### Calculated density of states near the Fermi level, substitution energy, change in volume per atom and distance to the site's neighbours for point defects in crystals that contain nickel

The table holds the density of states near the Fermi level, substitution energy, change in volume per atom and distance to the site's neighbours of 14 point defects in crystals that contain nickel. All values are my own calculations with r2SCAN, run in the unnamed plane-wave code.

| crystal | crystal structure | defect | DOS within 0.4 eV of the Fermi level (states/eV per atom) | substitution energy (eV) | change in volume (%) | mean distance to neighbours (Å) |
|---|---|---|---|---|---|---|
| CoNiSi4 | P4/nmm | Ge-doped, cell of 48 atoms | 0.2 | 0.7 | 0.484 | 2.557 |
| CaNi3O4 | Pm-3n | P-doped, cell of 32 atoms | 0.3 | 4.6 | 4.158 | 2.061 |
| Al3Ni2 | P-3m1 | Hg-doped, cell of 30 atoms | 0.3 | 1.8 | 1.571 | 2.739 |
| CoNiSi2 | Pmc2_1 | As-doped, cell of 32 atoms | 0.3 | 0.5 | 0.824 | 2.431 |
| Al2NiPt | I4/mmm | Pd-doped, cell of 32 atoms | 0.4 | 0.4 | -0.176 | 2.761 |
| LiNi2P2 | I4/mmm | Al-doped, cell of 25 atoms | 0.5 | 1.8 | 0.446 | 2.888 |
| HfNi2Si2 | I4/mmm | Ag-doped, cell of 25 atoms | 0.5 | 2.3 | 2.429 | 2.400 |
| FeNi3 | Cu3Au type | Zr-doped, cell of 32 atoms | 0.6 | -0.3 | 2.576 | 2.584 |
| ThInNi | P-62m | Mg-doped, cell of 27 atoms | 0.6 | 0.8 | -0.206 | 3.090 |
| KNi2Se2 | I4/mmm | Mn-doped, cell of 25 atoms | 0.7 | -1.7 | 3.225 | 2.489 |
| NbAl2Ni | I-4m2 | Ga-doped, cell of 36 atoms | 0.8 | 0.1 | -0.050 | 2.747 |
| Ni8Ge | I4/mmm | Fe-doped, cell of 27 atoms | 1.0 | -0.2 | 0.500 | 2.476 |
| Ni | fcc | Nb-doped, cell of 27 atoms | 1.1 | -0.4 | 2.526 | 2.504 |
| V3Ni | Pm-3n | Mo-doped, cell of 32 atoms | 1.3 | 0.4 | 0.700 | 2.720 |

Crystals with a larger distance to the site's neighbours mostly have a smaller change in volume per atom, though not without exceptions. Zr-doped FeNi3 does not fit this: its distance to the site's neighbours is larger than that of As-doped CoNiSi2 (2.584 Å against 2.431 Å), yet its change in volume per atom is larger (2.576 % against 0.824 %). A further exception appears when I compare Hg-doped Al3Ni2 with Ge-doped CoNiSi4. Hg-doped Al3Ni2 has the larger distance to the site's neighbours of the two, 2.739 Å against 2.557 Å, yet the change in volume per atom of Hg-doped Al3Ni2 is larger, with 1.571 % against 0.484 % for Ge-doped CoNiSi4. For the defect energies I assume neutral defects and atoms exchanged with the pure elements.